The following table contains calculated values of minimum direct gap and ionisation energy for 8 films with (11-20) faces that contain phosphorus. The calculations were carried out in GPAW with WC. The crystal structures used here had been relaxed beforehand with a different method, r2SCAN.

```
crystal           crystal structure    film  minimum direct gap (eV)  ionisation energy (eV)
Al3AsPN(11-20)                 P3m1   3.7 Å                     1.69                   5.559
Ga2PN(11-20)                   P3m1   5.3 Å                     1.22                   5.434
Cd2PCl(11-20)                   R3m   6.5 Å                     1.38                   5.390
GaInP2(11-20)                  P3m1  10.0 Å                     1.46                   5.309
B3AsP2(11-20)                  P3m1   9.8 Å                     0.83                   5.245
In3AsP2(11-20)                 P3m1   8.4 Å                     1.09                   5.117
CaZn2P2(11-20)                P-3m1   6.0 Å                     0.87                   4.272
Ba2TlPCl2(11-20)              P-6m2   6.7 Å                     0.22                   2.725
```

As a rule, crystals with a larger minimum direct gap are seen to have a higher ionisation energy as well, although there are exceptions. Not all crystals follow the trend, as GaInP2(11-20) and Ga2PN(11-20) show. The minimum direct gap is larger for GaInP2(11-20) (1.46 eV versus 1.22 eV), but the ionisation energy of GaInP2(11-20), 5.309 eV, is lower than that of Ga2PN(11-20), 5.434 eV. The smallest minimum direct gap in this set, 0.22 eV, belongs to Ba2TlPCl2(11-20), and the largest minimum direct gap, 1.69 eV, belongs to Al3AsPN(11-20).